Each row holds one of 13 crystals that contain magnesium, together with its longitudinal speed of sound, elastic constant C12 and Poisson's ratio. The values come from PBE calculations run in VASP.

```
crystal,structure,longitudinal speed of sound (km/s),C12 (GPa),Poisson's ratio
Mg4ZnS5,I4/m,6.85,45,0.23
Mg4TeSeS2,P3m1,4.81,36,0.34
Mg3ZnIn2,P-62m,3.48,31,0.37
Mg2ZnCdS4,I-42m,5.21,51,0.34
MgHgTe2,P3m1,3.00,28,0.34
MgZn2HgO4,P3m1,4.80,83,0.38
MgZnO2,P-4m2,6.62,59,0.34
Mg2SeS,P-4m2,5.28,27,0.34
Mg3Zn2CdTe6,P3m1,3.52,26,0.32
Mg2ZnCdO4,P3m1,5.88,84,0.36
Mg4CdS5,R3m,5.58,42,0.34
MgGeN2,R3m,7.24,86,0.27
CaMg2Bi2,P-3m1,3.45,24,0.24
```

As a tendency, elastic constant C12 and longitudinal speed of sound rise together. Entries with a higher elastic constant C12 generally show a higher longitudinal speed of sound. Against this tendency, MgZn2HgO4 has a higher elastic constant C12 than Mg4CdS5 (83 GPa against 42 GPa) but a lower longitudinal speed of sound (4.80 km/s against 5.58 km/s).

With an elastic constant C12 of 36 GPa against 27 GPa for Mg2SeS, Mg4TeSeS2 has the higher elastic constant C12 of the two. Here too the tendency fails, since the longitudinal speed of sound of Mg4TeSeS2 (4.81 km/s) is lower than that of Mg2SeS (5.28 km/s). At the top end of the longitudinal speed of sound range stands MgGeN2 with 7.24 km/s. The bottom end is MgHgTe2 with 3.00 km/s.